Crystals of space group Imm2 that contain boron: volume per atom and lattice parameter c

So far, 15 crystals of space group Imm2 that contain boron have been calculated with PBE in GPAW, and their volume per atom and lattice parameter c are listed in the table. As for the mean atomic mass, it is given by the formula rather than computed. Densities from PBE are usually slightly too low, since the volumes it gives are slightly larger than measured.

```
crystal   volume per atom (Å³)  c (Å)  mean atomic mass (u)
B3PN2                     7.77  3.961                 15.24
B3P2N                     9.70  4.260                 18.06
B3AsN2                    8.30  4.043                 22.56
Al3B2P5                  16.88  5.096                 25.74
B5As3N2                  10.37  4.384                 30.68
Al2BAsP2                 18.41  5.353                 33.61
B3SbP2                   13.63  4.795                 36.02
CrGa2B2                  11.88  5.397                 42.61
AlB2As3                  16.84  5.193                 45.56
B3SbAs2                  15.30  4.970                 50.67
Ga2MoB2                  12.77  5.595                 51.40
GaB2As3                  16.81  5.182                 52.68
Ga2BAs3                  20.22  5.513                 62.50
In2BAsP2                 21.52  5.699                 62.89
AlB2Sb3                  21.75  5.644                 68.98
```

Looking across the table, lattice parameter c and mean atomic mass tend to rise together, although the trend is not strict. Against this trend, Al2BAsP2 has a larger lattice parameter c than B3SbAs2 (5.353 Å and 4.970 Å), but its mean atomic mass of 33.61 u is lower than the 50.67 u of B3SbAs2. Averaged over the 4 crystals that contain nitrogen, the lattice parameter c is 4.162 Å, compared with 5.312 Å for all others.